Calculated minimum direct gap and ionisation energy of films with (100) faces that contain arsenic

Below are calculated minimum direct gap and ionisation energy for 8 films with (100) faces that contain arsenic. The values come from PBE calculations run in Quantum ESPRESSO.

```
crystal           crystal structure    film  minimum direct gap (eV)  ionisation energy (eV)
Ga5Sb2As2P(100)                Imm2   4.2 Å                      1.5                    5.14
GaInSbAs(100)                  Pmm2  15.3 Å                      0.3                    4.54
Al5As2N3(100)                 I-4m2   3.5 Å                      0.2                    3.72
ZnAs(100)                      Pbca   8.6 Å                      0.9                    5.01
Al5As4P(100)                   Imm2   6.0 Å                      0.6                    5.36
Al3AsP2(100)                 Pmn2_1   9.9 Å                      1.2                    5.57
Ga2In3As5(100)                I-4m2   4.3 Å                      1.1                    5.05
Al3Ga2Sb4As(100)               Imm2   4.3 Å                      0.8                    4.97
```

Where the minimum direct gap is larger, the ionisation energy is usually higher too. The trend does not hold for ZnAs(100) compared with Al5As4P(100). With a minimum direct gap of 0.9 eV against 0.6 eV, ZnAs(100) still has the lower ionisation energy, 5.01 eV against 5.36 eV. The mean ionisation energy is 5.36 eV for the 3 crystals that contain phosphorus and 4.66 eV for all others.